## Crystals that contain oxygen: Young's modulus, density and formation energy

Below are Young's modulus, density and formation energy of 8 crystals that contain oxygen. We calculated them with SevenNet 0.13.0 at the SevenNet-l3i5 level.

<table>
<tr><th>crystal</th><th>structure</th><th>Young's modulus (GPa)</th><th>density (g/cm³)</th><th>formation energy (eV/atom)</th></tr>
<tr><td>ZrO2</td><td>P4_2/nmc</td><td>118.1</td><td>5.8</td><td>-3.31</td></tr>
<tr><td>LaYTaNbO8</td><td>P2</td><td>148.8</td><td>6.5</td><td>-3.16</td></tr>
<tr><td>Nd2Ti2SeO5</td><td>P4/mmm</td><td>110.5</td><td>6.2</td><td>-2.73</td></tr>
<tr><td>ZrTiPb2O6</td><td>P4/mmm</td><td>202.2</td><td>7.8</td><td>-2.32</td></tr>
<tr><td>Rb6AlInO6</td><td>Cm</td><td>24.2</td><td>4.1</td><td>-1.63</td></tr>
<tr><td>MgZn3Cu2O6</td><td>R3</td><td>58.6</td><td>5.0</td><td>-1.24</td></tr>
<tr><td>Na2LiRh3O6</td><td>C2/m</td><td>128.2</td><td>5.8</td><td>-1.14</td></tr>
<tr><td>CdCu2O3</td><td>P3m1</td><td>33.1</td><td>5.9</td><td>-0.55</td></tr>
</table>

On the whole, the Young's modulus is higher in crystals whose density is higher. Nd2Ti2SeO5 breaks the pattern when set beside Na2LiRh3O6. Its density is higher (6.2 g/cm³ against 5.8 g/cm³). Its Young's modulus, however, is lower (110.5 GPa against 128.2 GPa). Compare ZrO2 and CdCu2O3. The density is almost equal (5.8 g/cm³ and 5.9 g/cm³). The Young's modulus is clearly different (118.1 GPa and 33.1 GPa).